Computed maximum shift of a host atom and maximum gap near the Fermi level for point defects in crystals that contain molybdenum

We report here the maximum shift of a host atom and maximum gap near the Fermi level of 10 point defects in crystals that contain molybdenum, as calculated at the PBEsol level in VASP.

```
crystal,crystal structure,defect,max. shift of a host atom (Å),max. gap near the Fermi level (eV)
Mo3Te2Se3S,–,"Mo vacancy (next to 2 S, 2 Se and 2 Te), sheet, cell of 26 atoms",0.52,0.4
MoPbO4,I4_1/a,"Mo vacancy, cell of 23 atoms",1.01,0.5
WMoO6,P2_1,"O vacancy (site 1 of 12), cell of 31 atoms",0.45,0.8
W3MoO12,P4,"O vacancy (site 5 of 6), cell of 31 atoms",0.51,0.8
Cd2MoSiO7,Cm,"O vacancy (site 5 of 5), cell of 32 atoms",0.37,1.1
Cd2WMoO8,P2,"O vacancy (site 4 of 4), cell of 23 atoms",0.87,1.4
Mg2TaMoO6,R3,"Mo vacancy, cell of 39 atoms",0.28,1.9
Ba2ZnMoO6,Fm-3m,"Zn-on-Mo antisite, cell of 40 atoms",0.13,2.0
MoPO5,P4/n,"P-on-Mo antisite, cell of 28 atoms",0.30,2.0
CsAlMo2O8,P-3m1,"Al-on-Mo antisite, cell of 36 atoms",0.15,3.3
```

Values of the maximum gap near the Fermi level range from 0.4 eV for the Mo vacancy in Mo3Te2Se3S to 3.3 eV for the Al-on-Mo antisite in CsAlMo2O8. Broadly speaking, the maximum gap near the Fermi level and the maximum shift of a host atom move in opposite directions: where the former is larger, the latter is usually smaller. The O vacancy in Cd2WMoO8 and the O vacancy in WMoO6 depart from this pattern: with 1.4 eV against 0.8 eV, the O vacancy in Cd2WMoO8 has the larger maximum gap near the Fermi level, yet its maximum shift of a host atom of 0.87 Å is larger than the 0.45 Å found for the O vacancy in WMoO6.